**Results: band gap, electron affinity and ionisation energy for films that contain magnesium**

I used GPAW with PBEsol+D3(BJ) to calculate the band gap, electron affinity and ionisation energy of the 11 films that contain magnesium in this table. I did not relax the structures with the method used for these numbers. They were relaxed with PBEsol first.

| crystal | crystal structure | film | band gap (eV) | electron affinity (eV) | ionisation energy (eV) |
|---|---|---|---|---|---|
| MgO(10-10) | wurtzite | 11.4 Å | 2.784 | 2.72 | 5.504 |
| MgZn2SeS2(11-20) | P3m1 | 7.8 Å | 2.487 | 3.61 | 6.101 |
| MgCdSe2(010) | Pmn2_1 | 8.5 Å | 2.117 | 4.11 | 6.223 |
| MgZnTe2(11-20) | P3m1 | 11.0 Å | 2.082 | 3.46 | 5.538 |
| MgCdTeS(11-20) | P3m1 | 6.5 Å | 2.072 | 3.79 | 5.858 |
| MgZn3O4(11-20) | P3m1 | 6.5 Å | 1.776 | 4.23 | 6.001 |
| MgS(110) | rock salt | 20.1 Å | 1.769 | 3.29 | 5.062 |
| LiMgN(101) | P4_2/mmc | 11.5 Å | 1.280 | 1.94 | 3.215 |
| MgSiAs2(110) | I-42d | 8.4 Å | 0.864 | 4.31 | 5.179 |
| CaMg2Bi2(0001) | P-3m1 | 15.2 Å | 0.667 | 3.14 | 3.807 |
| Mg4AlSb(11-20) | R-3m | 4.7 Å | 0.401 | 3.36 | 3.757 |

Of all entries, MgO(10-10) comes out with the largest band gap (2.784 eV). The smallest band gap is that of Mg4AlSb(11-20), at 0.401 eV. On the whole, the ionisation energy is higher where the band gap is larger. I note MgO(10-10) against MgZn3O4(11-20) as an exception: the band gap is 2.784 eV vs. 1.776 eV, so the band gap of MgO(10-10) is larger, while its ionisation energy, 5.504 eV, is lower than the 6.001 eV I get for MgZn3O4(11-20). I see the same break in the pattern for LiMgN(101) compared with CaMg2Bi2(0001). LiMgN(101) has a larger band gap, 1.280 eV to 0.667 eV, while its ionisation energy (3.215 eV) is lower than that of CaMg2Bi2(0001) (3.807 eV).